I ran CHGNet 0.3.0 calculations in the chgnet package for 13 point defects in crystals that contain germanium, and the table below gives the change in volume per atom and distance to the site's neighbours that came out of them.

```
crystal     crystal structure                                               defect  change in volume (%)  mean distance to neighbours (Å)
LiGe2N3                Cmc2_1                           Al-doped, cell of 36 atoms                 0.030                            1.886
Si3GeO8                  C2/m                                             16.7% Al                 1.738                            1.890
Ge2SiN4                   R3m                                              6.25% C                 0.788                            1.960
GeO2                   rutile                                               25% Ag                 7.847                            2.072
Si11Ge                  P-4m2                                              9.09% B                -6.554                            2.109
Cs2GeCl6                Fm-3m                           Zr-doped, cell of 36 atoms                 1.153                            2.493
Si4Ge5Sn                   Cm                           Al-doped, cell of 30 atoms                 0.430                            2.508
Ge3Sn                    P3m1                                             11.1% Ga                -1.155                            2.523
Hf2CoCuGe2                R3m                           Ru-doped, cell of 24 atoms                 1.664                            2.618
SiGe2                   I-4m2                                                5% Sb                 1.495                            2.624
SiGe                     Amm2  6.25% Sb, +1.5% biaxial strain in the (10-10) plane                 1.663                            2.642
WSiGe                    Pmmn                                             12.5% Zr                 1.739                            2.803
Ti3TaSi3Ge               Pmm2    16.7% Zr, −1.2% biaxial strain in the (001) plane                 1.360                            2.895
```

No crystal in the table has a change in volume per atom above that of GeO2 with 25% Ag, which is 7.847 %, or below that of Si11Ge with 9.09% B, which is -6.554 %. The distance to the site's neighbours and the change in volume per atom do not seem to be connected in any obvious way here.